### Calculated minimum direct gaps across crystals that contain zinc

We computed minimum direct gaps with PBEsol in FLEUR for 9 crystals that contain zinc, and the table gives the results. The crystal structures had been relaxed beforehand, using r2SCAN. The formula alone gives the mean atomic mass, so that column does not depend on the calculations.

\begin{tabular}{lrrr}
\hline
crystal & structure & mean atomic mass (u) & minimum direct gap (eV) \\
\hline
ZnAlNO & Pmc2\_1 & 30.6 & 2.4 \\
TiZnO3 & R-3 & 32.2 & 3.1 \\
ZnBeS2 & I-42d & 34.6 & 3.0 \\
ZnGe2O3 & C2/m & 43.1 & 2.1 \\
HfZnO3 & R-3 & 58.4 & 4.1 \\
ZnSn2O3 & C2/m & 58.5 & 1.7 \\
HfZnCu2S4 & I-42m & 62.4 & 1.2 \\
Zn5TeSeS3 & R3m & 63.0 & 0.2 \\
ZnCdSe2 & P3m1 & 83.9 & 0.6 \\
\hline
\end{tabular}

There is a clear tendency in the table for a larger minimum direct gap to come with a lower mean atomic mass. The tendency does not hold for HfZnO3 compared with ZnAlNO. Although the minimum direct gap of HfZnO3 is larger, at 4.1 eV against 2.4 eV, its mean atomic mass of 58.4 u is higher than the 30.6 u of ZnAlNO. The minimum direct gap runs from 0.2 eV for Zn5TeSeS3 up to 4.1 eV for HfZnO3.

Calculations of this kind don't tell us whether all of these crystals can be made. Some of them exist only on paper.